The following table summarizes calculated band gap, effective electron mass and effective hole mass for 6 crystals of four elements. The calculations employed MS2 as implemented in VASP 6.6.1. The geometries used here were obtained from an earlier relaxation with LDA.

```json
[
  {"crystal": "Sc2GaInO6 (P-3m1)", "band gap (eV)": 2.6, "electron mass (mₑ)": 0.3, "hole mass (mₑ)": 0.76},
  {"crystal": "Mg2Cd2SeS3 (Pmm2)", "band gap (eV)": 2.2, "electron mass (mₑ)": 0.2, "hole mass (mₑ)": 0.56},
  {"crystal": "Zn2Cd2SeS3 (Pmm2)", "band gap (eV)": 1.6, "electron mass (mₑ)": 0.2, "hole mass (mₑ)": 0.38},
  {"crystal": "Ga3In2As3P2 (R3m)", "band gap (eV)": 1.0, "electron mass (mₑ)": 0.1, "hole mass (mₑ)": 0.15},
  {"crystal": "Cd2Hg2SeS3 (Pmm2)", "band gap (eV)": 0.3, "electron mass (mₑ)": 0.1, "hole mass (mₑ)": 0.13},
  {"crystal": "CsPbBr2Cl (P4/mmm)", "band gap (eV)": 1.5, "electron mass (mₑ)": 0.2, "hole mass (mₑ)": 0.13}
]
```

With some exceptions, the crystals with a larger band gap also show a larger effective hole mass. This tendency is not without exceptions. Although CsPbBr2Cl has the larger band gap (1.5 eV against 1.0 eV for Ga3In2As3P2), its effective hole mass of 0.13 mₑ is smaller than that of Ga3In2As3P2, 0.15 mₑ.

Calculations of this kind do not establish whether all of these crystals can be synthesised, and some of them exist only as hypothetical structures.